Listed are 10 films with (001) faces with their mean nearest-neighbour distance, density of states near the Fermi level and surface energy, all calculated with LDA as implemented in Quantum ESPRESSO.

```
crystal,crystal structure,film,mean nearest-neighbour distance (Å),DOS within 0.2 eV of the Fermi level (states/eV per atom),surface energy (J/m²)
Ti3O5(001),Cmcm,14.6 Å,1.8837,0.48,1.34
Ag3Au(001),C2/m,14.7 Å,2.7888,0.27,1.33
TiSi(001),Pnma,9.9 Å,2.4266,0.83,2.85
Ti2N(001),I4_1/amd,4.4 Å,2.0589,0.57,2.13
Co4Cu(001),Immm,12.2 Å,2.3665,1.05,3.20
MgCuO2(001),I4_1/amd,4.5 Å,1.9932,0.32,0.63
Ta2VC3(001),Immm,4.6 Å,2.1031,0.71,4.13
HfN(001),rock salt,13.5 Å,2.1826,0.27,1.87
ZrS(001),P4/nmm,16.1 Å,2.5532,0.57,0.52
Pt(001),fcc,3.9 Å,2.6826,1.82,2.45
```

Where the density of states near the Fermi level is higher, the surface energy is mostly higher too. The tendency does not hold for ZrS(001) and HfN(001). With a higher density of states near the Fermi level (0.57 states/eV per atom against 0.27 states/eV per atom), ZrS(001) still has a lower surface energy (0.52 J/m² against 1.87 J/m²). Pt(001) is also an exception: its density of states near the Fermi level of 1.82 states/eV per atom is higher than the 0.71 states/eV per atom of Ta2VC3(001), yet its surface energy of 2.45 J/m² is lower than that of Ta2VC3(001) (4.13 J/m²). The surface energy of Ta2VC3(001), 4.13 J/m², is the highest surface energy listed, while that of ZrS(001), 0.52 J/m², is the lowest surface energy.